Listed below are 12 crystals of space group Fm-3m, each with its density and refractive index, all calculated with PBEsol as implemented in Quantum ESPRESSO.

| crystal | density (g/cm³) | long-wavelength refractive index |
|---|---|---|
| Ba2YNbO6 | 6.157 | 2.21 |
| Cs2AgBiCl6 | 4.339 | 2.12 |
| K2TiCl6 | 2.461 | 1.89 |
| Cs2AgSbF6 | 5.186 | 1.79 |
| Cs2NaYBr6 | 4.029 | 1.78 |
| BaSrTi2O6 | 5.693 | 2.55 |
| Ba2LaTaO6 | 7.074 | 2.17 |
| Na2TiCl6 | 2.373 | 1.95 |
| Ba2HfTiO6 | 7.372 | 2.34 |
| Cs2NaLaCl6 | 3.269 | 1.67 |
| Cs2NiF6 | 4.210 | 1.54 |
| KSbF6 | 2.452 | 1.29 |

At the extremes of the table are BaSrTi2O6, whose refractive index of 2.55 is the highest refractive index listed, and KSbF6, whose refractive index of 1.29 is the lowest refractive index. The density and the refractive index rise together in most cases, though not in every pair of crystals. One departure concerns Cs2NiF6 and Na2TiCl6. With a density of 4.210 g/cm³, Cs2NiF6 exceeds Na2TiCl6 (2.373 g/cm³), while its refractive index, at 1.54, is lower than that of Na2TiCl6, at 1.95. For K2TiCl6 and KSbF6 the density is practically the same (2.461 g/cm³ and 2.452 g/cm³), whereas the refractive index is not (1.89 and 1.29).